The shear modulus, longitudinal speed of sound, density and Debye temperature of selected crystals that contain phosphorus, as calculated

The data set covers 11 crystals that contain phosphorus. For each of them the shear modulus, longitudinal speed of sound, density and Debye temperature were calculated in tblite with GFN1-xTB, and the results are listed in the table.

```
crystal            shear modulus (GPa)  longitudinal speed of sound (km/s)  density (g/cm³)  elastic Debye temperature (K)
Al5InAsP5 (R3)                      32                                6.08             2.99                         387.47
B4AsP3 (R3m)                       134                                9.73             3.58                         869.16
Al2GaAs2P (P1)                      31                                5.31             3.82                         337.77
Ga4In2As3P3 (Cm)                    31                                4.74             4.81                         293.62
In8As5P3 (P2)                       18                                3.94             5.24                         204.26
In2AsP (C2)                         19                                4.08             5.11                         213.68
AlGa3In2P6 (Pm)                     33                                5.47             3.88                         340.62
Al5Ga3As4P4 (Cm)                    23                                4.86             3.40                         304.10
AlGa3In2AsP5 (P1)                   33                                5.25             4.14                         328.37
Al3As2P (P3m1)                      31                                5.71             3.37                         363.22
Al2AsP (P4/mmm)                     40                                6.02             3.97                         413.64
```

The density ranges from 2.99 g/cm³ for Al5InAsP5 up to 5.24 g/cm³ for In8As5P3. The densities and longitudinal speeds of sound in the table broadly move in opposite directions, so that a crystal with a higher density usually has a lower longitudinal speed of sound. Set against Al5Ga3As4P4, Al2AsP breaks the pattern: with 3.97 g/cm³ its density is higher than the 3.40 g/cm³ of Al5Ga3As4P4, but with 6.02 km/s its longitudinal speed of sound is higher than the 4.86 km/s of Al5Ga3As4P4. Taken together, the 7 crystals in the table that contain aluminium reach a mean density of 3.65 g/cm³, while the others average 4.69 g/cm³.